### Density and formation energy of crystals that contain zirconium

The table below lists the density and formation energy of 12 crystals that contain zirconium, all calculated with PBE+D3(BJ) in VASP.

| crystal | structure | density (g/cm³) | formation energy (eV/atom) |
|---|---|---|---|
| ZrPbTe4 | Cmc2_1 | 7.2 | −0.48 |
| ZrHf2S6 | P-31m | 5.5 | −1.68 |
| ZrHf2Te3Se3 | Cm | 7.4 | −1.08 |
| Zr4Te2Se5S | Pm | 5.8 | −1.13 |
| ZrSnS4 | P-3m1 | 4.2 | −1.10 |
| Zr3Te2Se4 | P-3m1 | 6.1 | −1.18 |
| ZrMoS4 | Pmma | 4.6 | −1.13 |
| ZrMoS4 | Pmmn | 4.6 | −1.13 |
| ZrTiSe2S2 | Pm | 4.7 | −1.37 |
| ZrCl | R-3m | 4.7 | −1.38 |
| Zr2SeS3 | P-6m2 | 4.4 | −1.41 |
| ZrHf4Se8S2 | P-3m1 | 7.0 | −1.41 |

In this table the formation energy and the density show no clear relation to each other. The highest density in the table belongs to ZrHf2Te3Se3 (7.4 g/cm³), and the lowest to ZrSnS4 (4.2 g/cm³). Although the formation energy of ZrHf2Te3Se3 (−1.08 eV/atom) is almost equal to that of ZrSnS4 (−1.10 eV/atom), the two crystals differ markedly in density: 7.4 g/cm³ against 4.2 g/cm³. Taken as a group, the 4 crystals that contain tellurium have a mean density of 6.6 g/cm³, the others one of 5.0 g/cm³.